**Table of effective electron mass and band gap for crystals of space group R-3c that contain oxygen**

I ran PBEsol calculations in Quantum ESPRESSO for 6 crystals of space group R-3c that contain oxygen. The table gives their effective electron mass and band gap. The geometries come from an earlier relaxation with PBE. That is not the method behind the values here. The mean atomic mass column comes straight from the formula, not from any calculation.

| crystal | electron mass (mₑ) | band gap (eV) | mean atomic mass (u) |
|---|---|---|---|
| In2O3 | 0.131 | 0.86 | 55.5 |
| Ga2O3 | 0.207 | 2.31 | 37.5 |
| Al2O3 | 0.372 | 5.76 | 20.4 |
| CdCO3 | 0.559 | 2.47 | 34.5 |
| MgCO3 | 1.140 | 4.92 | 16.9 |
| Rh2O3 | 2.655 | 0.51 | 50.8 |

Crystals with a larger band gap mostly have a lower mean atomic mass. It is a tendency, not a strict rule. In2O3 is one case that doesn't fit. Its band gap of 0.86 eV is larger than the 0.51 eV of Rh2O3. Its mean atomic mass of 55.5 u is higher than the 50.8 u of Rh2O3. The largest band gap belongs to Al2O3, with 5.76 eV. The smallest belongs to Rh2O3, with 0.51 eV. Only one element changes along Al2O3 5.76 eV, Ga2O3 2.31 eV, In2O3 0.86 eV, going down a group. The band gap falls at each step.